Table of density and mean nearest-neighbour distance for crystals of space group Pm that contain germanium

For 16 crystals of space group Pm that contain germanium we calculated the density and mean nearest-neighbour distance with PBE, using Quantum ESPRESSO, and the results are collected in the following table. The column with the mean atomic mass needs no calculation, since the formula fixes it.

<table>
<tr><th>crystal</th><th>density (g/cm³)</th><th>mean nearest-neighbour distance (Å)</th><th>mean atomic mass (u)</th></tr>
<tr><td>Si3Ge3N8</td><td>4.22</td><td>1.7732</td><td>29.59</td></tr>
<tr><td>Y2SiGeO7</td><td>4.31</td><td>1.7851</td><td>35.50</td></tr>
<tr><td>HfSi4GeN8</td><td>4.69</td><td>1.7740</td><td>33.97</td></tr>
<tr><td>Si2GeSn2CN8</td><td>4.81</td><td>1.7232</td><td>35.02</td></tr>
<tr><td>Ti3VSi3Ge</td><td>4.92</td><td>2.4833</td><td>43.93</td></tr>
<tr><td>GeSn2C3N8</td><td>5.30</td><td>1.6002</td><td>32.72</td></tr>
<tr><td>GeSn3C2</td><td>6.15</td><td>2.2868</td><td>75.46</td></tr>
<tr><td>Ni3RuSi3Ge</td><td>6.95</td><td>2.3433</td><td>54.25</td></tr>
<tr><td>Ni2Pd2Si3Ge</td><td>7.19</td><td>2.3561</td><td>60.89</td></tr>
<tr><td>Hf2GeN4</td><td>7.39</td><td>1.9586</td><td>69.38</td></tr>
<tr><td>GePb3C2</td><td>8.45</td><td>2.3983</td><td>119.71</td></tr>
<tr><td>Hf2Ni2Si3Ge</td><td>8.47</td><td>2.4597</td><td>78.91</td></tr>
<tr><td>NiPd2PtGe4</td><td>9.85</td><td>2.4703</td><td>94.64</td></tr>
<tr><td>NiPtRu2Ge4</td><td>10.25</td><td>2.4512</td><td>93.30</td></tr>
<tr><td>PdPtSiGe</td><td>10.45</td><td>2.4673</td><td>100.55</td></tr>
<tr><td>Pt8Si5Ge3</td><td>12.52</td><td>2.4501</td><td>119.93</td></tr>
</table>

The mean nearest-neighbour distance and the mean atomic mass mostly rise together here. Ti3VSi3Ge and GePb3C2 go against this. Although Ti3VSi3Ge has the larger mean nearest-neighbour distance of the two, 2.4833 Å against 2.3983 Å, its mean atomic mass is lower, 43.93 u against 119.71 u. NiPd2PtGe4 and Pt8Si5Ge3 are another exception: NiPd2PtGe4 has the larger mean nearest-neighbour distance (2.4703 Å against 2.4501 Å), yet its mean atomic mass is lower, at 94.64 u compared with 119.93 u. Since PBE usually overestimates volumes a little, the densities obtained from it are usually slightly lower than measured.